For 17 films with (010) faces, the mean nearest-neighbour distance and surface energy were calculated with SevenNet-l3i5+D3(BJ), using SevenNet 0.13.0. The results are collected in the following table.

| crystal | crystal structure | film | mean nearest-neighbour distance (Å) | surface energy (J/m²) |
|---|---|---|---|---|
| AlInAsP(010) | Cc | 8.2 Å | 2.43 | 0.87 |
| ZnGeN2(010) | Pna2_1 | 6.4 Å | 1.85 | 2.07 |
| Al2GaP3(010) | Cc | 5.8 Å | 2.34 | 1.14 |
| YTaPb2O6(010) | Amm2 | 12.4 Å | 2.07 | 0.70 |
| ZrO2(010) | Pca2_1 | 5.1 Å | 2.03 | 1.78 |
| AlIn2AsP2(010) | Cm | 8.2 Å | 2.43 | 0.84 |
| Zn2CdO3(010) | Imm2 | 15.0 Å | 1.99 | 1.14 |
| Sb4Te3Se3(010) | C2/m | 6.2 Å | 2.74 | 0.56 |
| SiGeN2O(010) | Cm | 9.0 Å | 1.70 | 2.16 |
| Ga3InAs4(010) | Cm | 4.1 Å | 2.43 | 0.62 |
| Al2SiGeO7(010) | Cm | 3.9 Å | 1.77 | 2.33 |
| Zn2SeS(010) | Pmc2_1 | 6.7 Å | 2.35 | 0.55 |
| Os2P2NCl(010) | Pc | 5.6 Å | 2.04 | 0.38 |
| AlGa3As2P2(010) | Cm | 3.9 Å | 2.34 | 0.82 |
| MgZn3O4(010) | Cm | 4.9 Å | 1.92 | 1.33 |
| ScAl3N4(010) | Cm | 6.5 Å | 1.86 | 2.11 |
| YF3(010) | Pnma | 3.5 Å | 2.22 | 0.59 |

In most cases, a crystal with a higher surface energy than another had a smaller mean nearest-neighbour distance. One exception was AlInAsP(010): its surface energy was higher than that of Os2P2NCl(010) (0.87 J/m² against 0.38 J/m²), yet its mean nearest-neighbour distance, 2.43 Å, was larger than the 2.04 Å of Os2P2NCl(010).

For the 3 crystals that contain germanium, the mean surface energy was 2.19 J/m². For the rest of the table it was 0.96 J/m². The surface energy ranged from 0.38 J/m² for Os2P2NCl(010) to 2.33 J/m² for Al2SiGeO7(010).